## Table of elastic constant C11 and maximum zone-centre phonon frequency without LO shift for crystals that contain lithium

Calculated values (PBEsol, GPAW 26.7.0) of the elastic constant C11 and maximum zone-centre phonon frequency without LO shift for 11 crystals that contain lithium follow.

| crystal | structure | C11 (GPa) | max. phonon at Γ, no LO shift (cm⁻¹) |
|---|---|---|---|
| LiGa2Pt | Heusler | 139 | 357.2 |
| NaLiTe | P4/nmm | 52 | 364.3 |
| LiAg | CsCl type | 52 | 341.0 |
| LiZnPSe4 | I-4 | 42 | 428.3 |
| Li2AgSn | Heusler | 53 | 355.8 |
| LiMgSn | half-Heusler | 53 | 390.0 |
| Li5Al4 | P-3m1 | 121 | 396.1 |
| Na2Li2SeS | R3m | 49 | 303.7 |
| NaLiCl2 | P4/mmm | 55 | 247.6 |
| NaLiS | P6_3/mmc | 85 | 444.3 |
| LiTlGe | P6_3mc | 76 | 213.3 |

Elastic constant C11 does not follow maximum zone-centre phonon frequency without LO shift in any clear way across these crystals. Maximum zone-centre phonon frequency without LO shift ranges from 213.3 cm⁻¹ for LiTlGe to 444.3 cm⁻¹ for NaLiS.